# Table of Fermi velocity and density of states near the Fermi level for crystals that contain nitrogen

Using FLEUR MaX-R8.1 and LDA (VWN), we obtained the Fermi velocity and density of states near the Fermi level of 10 crystals that contain nitrogen, listed in the table that follows. Before the calculations reported here, each structure was relaxed with rev-vdW-DF2. Unlike the calculated values, the mean atomic mass comes from the formula rather than from the calculations.

| crystal | structure | mean Fermi velocity (×10⁵ m/s) | mean atomic mass (u) | DOS within 0.2 eV of the Fermi level (states/eV per atom) |
|---|---|---|---|---|
| In2PN | P-3m1 | 6.651 | 68.7 | 0.41 |
| SiPbN2 | P-6m2 | 4.416 | 65.8 | 0.61 |
| BaSiN2 | P-6m2 | 5.711 | 48.4 | 0.43 |
| Ga2PN | P-3m1 | 8.865 | 46.1 | 0.34 |
| ZnGeN2 | P-6m2 | 3.181 | 41.5 | 0.41 |
| B2SbN | P-3m1 | 9.787 | 39.3 | 0.29 |
| ZnSiN2 | P-6m2 | 3.463 | 30.4 | 0.39 |
| Al2PN | P-3m1 | 9.709 | 24.7 | 0.30 |
| B2PN | P-3m1 | 9.713 | 16.7 | 0.29 |
| BN | WC type | 8.631 | 12.4 | 0.22 |

The Fermi velocity and the density of states near the Fermi level largely run against each other here: a higher Fermi velocity usually comes with a lower density of states near the Fermi level. The trend does not hold for SiPbN2 and ZnGeN2. Although the Fermi velocity of SiPbN2 is higher (4.416 ×10⁵ m/s versus 3.181 ×10⁵ m/s), its density of states near the Fermi level (0.61 states/eV per atom) is higher than that of ZnGeN2 (0.41 states/eV per atom).